### Table of films that contain selenium with work function and surface energy

Each row of the table is one of 9 films that contain selenium. The columns give the work function and surface energy. These are results of PBE calculations in CP2K.

| crystal | crystal structure | film | work function (eV) | surface energy (J/m²) |
|---|---|---|---|---|
| RhSe2(001) | Pa-3 | 6.1 Å | 4.78 | 0.515 |
| Cs2Ni3Se4(110) | Fmmm | 8.1 Å | 3.61 | 0.585 |
| Ti3Se4(0001) | P6_3/m | 7.1 Å | 4.62 | 0.737 |
| Ti2SeS(100) | Imm2 | 5.0 Å | 3.96 | 1.164 |
| GaSe(11-20) | NiAs type | 3.8 Å | 4.51 | 0.148 |
| Sn2SeS(11-20) | R-3m | 10.5 Å | 4.22 | 0.378 |
| ScSb3Te2Se(11-20) | R3m | 4.2 Å | 4.44 | -0.028 |
| PdSe(11-20) | NiAs type | 3.9 Å | 4.74 | 0.361 |
| CaZn3Se4(010) | Amm2 | 5.1 Å | 5.16 | 0.965 |

There is no clear link between the surface energy and the work function in this set.